The table lists 12 films that contain nitrogen. For each crystal it gives the band gap, electron affinity and ionisation energy. All values were calculated with LAK in VASP. All structures had been relaxed with PBEsol before this step.

| crystal | crystal structure | film | band gap (eV) | electron affinity (eV) | ionisation energy (eV) |
|---|---|---|---|---|---|
| BN(110) | zinc blende | 8.9 Å | 3.186 | 3.7 | 6.931 |
| Si4PN3O2(110) | – | 9 Å, P at the surface | 2.439 | 3.6 | 6.089 |
| GaN(10-10) | wurtzite | 11.0 Å | 2.144 | 3.8 | 5.915 |
| ZnGeN2(010) | Pna2_1 | 9.6 Å | 2.144 | 4.1 | 6.239 |
| Si3N4(0001) | P6_3/m | 4.4 Å | 1.738 | 4.3 | 6.001 |
| YSc4N5(110) | I4/m | 5.1 Å | 1.710 | 2.5 | 4.176 |
| YScIn2N4(010) | – | 9 Å, Y at the surface | 1.694 | 1.9 | 3.592 |
| Si2GeN4(010) | P2_1/m | 7.4 Å | 1.495 | 4.6 | 6.072 |
| Ca2HN(11-20) | P-3m1 | 10.4 Å | 0.850 | 1.9 | 2.741 |
| Li4NF(001) | I4_1/a | 4.9 Å | 0.823 | 1.8 | 2.642 |
| Ba3GaN3(0001) | P6_3/m | 14.2 Å | 0.761 | 2.2 | 2.956 |
| InN(110) | – | 11 Å, In at the surface | 0.677 | 4.8 | 5.465 |

Of all crystals here, BN(110) has the largest band gap. Its value is 3.186 eV. The smallest band gap is that of InN(110), at 0.677 eV. Crystals with a larger band gap mostly have a higher ionisation energy as well. This is a tendency, not a strict rule. Ca2HN(11-20) and InN(110) go against this tendency. Ca2HN(11-20) has the larger band gap, 0.850 eV against 0.677 eV. Yet its ionisation energy is lower, 2.741 eV against 5.465 eV.